Computed electron affinity, minimum direct gap and ionisation energy of films with (100) faces

This table lists the electron affinity, minimum direct gap and ionisation energy of 6 films with (100) faces. All values were calculated with r2SCAN+D3(BJ) in the unnamed code. The geometry of each crystal was relaxed earlier, using r2SCAN.

| crystal | crystal structure | film | electron affinity (eV) | minimum direct gap (eV) | ionisation energy (eV) |
|---|---|---|---|---|---|
| In5Sb2P3(100) | Imm2 | 6.5 Å | 4.41 | 0.95 | 5.2 |
| Cd3SeS2(100) | Imm2 | 8.4 Å | 4.18 | 1.99 | 6.2 |
| SrBiIO2(100) | Cmcm | 11.7 Å | 4.20 | 2.04 | 6.2 |
| Sr2GaSbO6(100) | I4/m | 5.5 Å | 2.93 | 2.66 | 5.4 |
| BaLi2GeS4(100) | I-42m | 10.0 Å | 3.65 | 2.71 | 6.4 |
| SrBiClO2(100) | Cmcm | 5.7 Å | 3.51 | 2.86 | 6.4 |

SrBiClO2(100) has the largest minimum direct gap in the table, at 2.86 eV. In5Sb2P3(100) has the smallest minimum direct gap, at 0.95 eV. Compare the minimum direct gap with the ionisation energy. On the whole, a larger minimum direct gap comes with a higher ionisation energy. Take Sr2GaSbO6(100) and Cd3SeS2(100). The minimum direct gap of Sr2GaSbO6(100) is larger, 2.66 eV against 1.99 eV. But its ionisation energy is lower, 5.4 eV against 6.2 eV.